**Calculated Poisson's ratio, transverse speed of sound and density of states near the Fermi level of crystals of four elements**

I calculated the Poisson's ratio, transverse speed of sound and density of states near the Fermi level of 8 crystals of four elements with PBEsol, using VASP 6.6.1, and the values are collected below.

| crystal | structure | Poisson's ratio | transverse speed of sound (km/s) | DOS within 0.2 eV of the Fermi level (states/eV per atom) |
|---|---|---|---|---|
| ZrNbCN | P3m1 | 0.26 | 4.601 | 0.2 |
| ZrNb2CN2 | Immm | 0.28 | 4.419 | 0.4 |
| HfPtRuSi2 | I-4m2 | 0.31 | 2.859 | 0.4 |
| InB2AsP2 | P3m1 | 0.31 | 2.981 | 0.2 |
| GaIn2AsN2 | Imm2 | 0.31 | 2.700 | 0.2 |
| TiNbPb2O6 | P4/mmm | 0.32 | 3.030 | 0.2 |
| SrTaNiAs2 | I-4m2 | 0.34 | 1.875 | 0.9 |
| MgZnHgTe3 | P3m1 | 0.34 | 1.597 | 0.5 |

Crystals with a higher Poisson's ratio mostly have a lower transverse speed of sound. One exception is TiNbPb2O6: its Poisson's ratio is higher than that of HfPtRuSi2 (0.32 against 0.31), yet its transverse speed of sound is higher (3.030 km/s against 2.859 km/s). ZrNbCN has the highest transverse speed of sound in the table (4.601 km/s), and MgZnHgTe3 has the lowest transverse speed of sound (1.597 km/s). The 3 crystals that contain niobium have a mean transverse speed of sound of 4.017 km/s, the others one of 2.402 km/s.